Given below are volume per atom and effective electron mass of 11 crystals that contain indium, as calculated with PBEsol using VASP.

```
crystal      structure  volume per atom (Å³)  electron mass (mₑ)
Al2In2Sb3As       Fmm2                  30.1               0.039
AlIn3As2P2          Cm                  25.3               0.048
GaIn6P7            R3m                  24.6               0.060
AlGaInAs2P          Pm                  23.6               0.058
RbInH4           I-4m2                  18.2               0.388
Al3In5N8          P3m1                  13.6               0.093
Al2GaIn3N6        P3m1                  13.1               0.103
In2BN3          P6_3mc                  12.2               0.079
AlIn3O6            R32                  11.6               0.203
MgIn2GeO6           R3                  11.1               0.230
Sc4Ga3InN8        P2/m                  10.9               0.139
```

Where the effective electron mass is larger, the volume per atom is usually smaller. Compare RbInH4 (effective electron mass 0.388 mₑ, volume per atom 18.2 Å³) with In2BN3 (effective electron mass 0.079 mₑ, volume per atom 12.2 Å³). RbInH4 has the larger effective electron mass, yet the larger volume per atom. At 30.1 Å³, the volume per atom of Al2In2Sb3As is the largest in the table. The smallest is that of Sc4Ga3InN8, at 10.9 Å³.

Calculations like these leave open whether all of the crystals can be made. Some of them are only known on paper.